# Crystals that contain silicon: density, volume per atom and formation energy

Here are 12 crystals that contain silicon. We calculated their density, volume per atom and formation energy with MS-B86bl, using VASP 6.6.1.

```
crystal	structure	density (g/cm³)	volume per atom (Å³)	formation energy (eV/atom)
TaSi	Pnma	11.44	15.2	-0.3421
TiSi3O8	Pmmm	4.14	8.7	-2.5643
Ti2IrSi2	P4/mbm	7.81	14.6	-0.8972
Si3SnO8	Pmmm	5.03	9.1	-2.1075
CoPd3Si8	Pm-3m	5.58	15.0	-0.2518
PtSi4	Ccce	6.76	15.1	-0.1660
MgSiAs2	I-42d	3.51	23.9	-0.3394
SiPbAs2	I-42d	6.33	25.3	0.0637
TiTaSi2	P2_1/m	7.91	15.0	-0.5511
NiPd3Si8	Pm-3m	5.46	15.3	-0.2018
Pd3PtSi8	Pm-3m	6.40	16.0	-0.2357
Zn2Si	antifluorite	5.23	16.8	0.1868
```

Put the formation energy next to the volume per atom. Mostly, when one goes up, so does the other. But look at PtSi4 and MgSiAs2. PtSi4 has the higher formation energy, -0.1660 eV/atom against -0.3394 eV/atom. Yet its volume per atom is smaller: 15.1 Å³ against 23.9 Å³. TaSi and MgSiAs2 have nearly equal formation energies, -0.3421 eV/atom and -0.3394 eV/atom. Their volumes per atom differ clearly, 15.2 Å³ and 23.9 Å³. The volume per atom runs from 8.7 Å³ for TiSi3O8 up to 25.3 Å³ for SiPbAs2.